The table below lists the effective hole mass and band gap of 7 crystals that contain fluorine, as calculated with mBJ in VASP 6.6.1. Before these calculations, the structures were relaxed with a different method, PBE. Unlike the other columns, the mean atomic mass is not calculated but obtained from the formula of each crystal.

```
crystal           hole mass (mₑ)  band gap (eV)  mean atomic mass (u)
InBiF4 (P2_1)               2.06          3.697                 66.63
VF2 (rutile)                4.41          3.712                 29.65
SrSnF4 (P2_1)               2.13          4.706                 47.05
BiF3 (Fm-3m)                2.72          5.135                 66.49
TlBiF4 (P-42_1m)            0.97          5.302                 81.56
YF3 (Fm-3m)                 3.32          6.797                 36.48
RbMg2BO3F2 (R32)            4.93          8.343                 25.65
```

Among these crystals, RbMg2BO3F2 has the largest effective hole mass and TlBiF4 the smallest. A general tendency may be observed here: the larger the effective hole mass, the lower, as a rule, the mean atomic mass. Consider, as a counterexample, BiF3 and SrSnF4. The effective hole mass is 2.72 mₑ for BiF3 and 2.13 mₑ for SrSnF4, whereas the mean atomic mass is 66.49 u and 47.05 u, so the mean atomic mass of BiF3 is higher despite its larger effective hole mass. If we separate the 3 crystals that contain bismuth from the rest, we find a mean effective hole mass of 1.92 mₑ for them and of 3.70 mₑ for the others.